Calculated formation energy, minimum direct gap and density for crystals of space group P3m1

For 11 crystals of space group P3m1, we calculated the formation energy, minimum direct gap and density with PBE in VASP 6.6.1, and the results are collected below.

| crystal | formation energy (eV/atom) | minimum direct gap (eV) | density (g/cm³) |
|---|---|---|---|
| ZrSi3O8 | −2.8628 | 4.52 | 2.1 |
| Mg4HfGeO8 | −2.5685 | 3.38 | 4.7 |
| LaLuS3 | −2.0120 | 2.34 | 5.6 |
| Mg8Te3SeS4 | −1.1472 | 1.69 | 3.0 |
| Mg5PbSe6 | −1.0977 | 1.91 | 3.9 |
| LaScGaN3 | −0.8941 | 1.00 | 6.2 |
| Zn5CdSe3S3 | −0.7102 | 1.13 | 4.7 |
| Zn3Cd3TeS5 | −0.6279 | 0.20 | 4.6 |
| Cd8Te3SeS4 | −0.5251 | 0.17 | 5.1 |
| MgZn5Sn2Te8 | −0.3835 | 1.01 | 5.0 |
| B3P2N | −0.2307 | 0.56 | 3.0 |

There is a general tendency here: where the formation energy is higher, the minimum direct gap is usually smaller. One exception is MgZn5Sn2Te8 against Zn3Cd3TeS5: MgZn5Sn2Te8 has the higher formation energy (−0.3835 eV/atom against −0.6279 eV/atom), yet its minimum direct gap is larger, at 1.01 eV compared with 0.20 eV.

Another counter-example: although B3P2N has a higher formation energy than Cd8Te3SeS4 (−0.2307 eV/atom and −0.5251 eV/atom respectively), its minimum direct gap is larger, at 0.56 eV compared with 0.17 eV. Of the crystals in the table, 3 contain cadmium. Their mean minimum direct gap is 0.50 eV, while that of the others is 2.05 eV. In this set, Cd8Te3SeS4 has the smallest minimum direct gap, at 0.17 eV, and ZrSi3O8 the largest minimum direct gap, at 4.52 eV.

Measured volumes are usually slightly smaller than those from PBE, so the densities here are likely to be slightly low.